Density of states near the Fermi level, defect formation energy, outward shift of the neighbours and maximum shift of a host atom of point defects in crystals that contain thorium

We calculate the density of states near the Fermi level, defect formation energy, outward shift of the neighbours and maximum shift of a host atom of 18 point defects in crystals that contain thorium with r2SCAN, using the unnamed plane-wave code, and collect the results below.

| crystal | crystal structure | defect | DOS within 0.4 eV of the Fermi level (states/eV per atom) | defect formation energy (eV) | mean outward shift of neighbours (Å) | max. shift of a host atom (Å) |
|---|---|---|---|---|---|---|
| ThAl8Pd4 | I4/mmm | Th-on-Pd antisite, cell of 26 atoms | 0.4 | 4.951 | 0.24 | 1.009 |
| ThCoSi3 | I4mm | Th-on-Co antisite, cell of 25 atoms | 0.5 | 7.427 | 0.34 | 0.995 |
| ThPt2Si2 | P4/nmm | Th-on-Pt antisite (4-fold site), cell of 30 atoms | 0.3 | 4.242 | 0.30 | 0.311 |
| ThRu2 | I4_1/amd | Ru-on-Th antisite, +1% biaxial strain in the (001) plane, cell of 24 atoms | 1.1 | 2.816 | -0.12 | 0.252 |
| ThAgPO | P4/nmm | Th vacancy, cell of 31 atoms | 0.3 | 8.161 | 0.24 | 0.242 |
| Th2Cu | I4/mcm | Cu-on-Th antisite, cell of 24 atoms | 1.1 | 1.899 | -0.06 | 0.200 |
| ThGaRh | P-62m | Th-on-Rh antisite (next to 3 Ga and 6 Th), cell of 27 atoms | 0.6 | 4.634 | 0.14 | 0.186 |
| ThZn4 | I4/mmm | Zn vacancy (5-fold site), −1.5% biaxial strain in the (001) plane, cell of 24 atoms | 0.6 | 1.084 | -0.15 | 0.176 |
| Th2AlH4 | I4/mcm | H vacancy, cell of 41 atoms | 0.3 | 0.716 | -0.17 | 0.167 |
| ThAl2 | P6/mmm | Al vacancy, cell of 35 atoms | 0.4 | 2.023 | -0.15 | 0.150 |
| ThAl2Au2 | P4/nmm | Au-on-Th antisite, cell of 30 atoms | 0.4 | 3.950 | 0.01 | 0.122 |
| ThRhSi3 | I4mm | Si-on-Rh antisite, cell of 25 atoms | 0.4 | 4.253 | 0.11 | 0.121 |
| Th3LaZn2 | Fmm2 | Zn vacancy, cell of 23 atoms | 1.1 | 1.265 | 0.12 | 0.121 |
| ThSc3As4 | Pm-3m | Th vacancy, cell of 31 atoms | 0.2 | 4.131 | -0.09 | 0.094 |
| ThGaSi | I-4m2 | Si-on-Ga antisite, cell of 30 atoms | 0.6 | 0.122 | -0.02 | 0.058 |
| ThCu2Si2 | I4/mmm | Cu vacancy, cell of 24 atoms | 0.3 | 0.952 | -0.05 | 0.055 |
| ThAl3 | P6_3/mmc | Al vacancy, cell of 23 atoms | 0.4 | 0.861 | -0.01 | 0.055 |
| Th3Y | Cu3Au type | Th-on-Y antisite, cell of 32 atoms | 1.5 | -0.005 | -0.01 | 0.010 |

The Th-on-Pd antisite in ThAl8Pd4 tops the table in maximum shift of a host atom with 1.009 Å. The Th-on-Y antisite in Th3Y sits at the bottom with 0.010 Å. The maximum shift of a host atom and the defect formation energy mostly increase together across the table. The trend fails for the Cu-on-Th antisite in Th2Cu against the Si-on-Rh antisite in ThRhSi3: the Cu-on-Th antisite in Th2Cu leads in maximum shift of a host atom (0.200 Å against 0.121 Å), but its defect formation energy is lower (1.899 eV against 4.253 eV).

The defects carry no charge. Their energies assume that atoms are exchanged with the pure elements.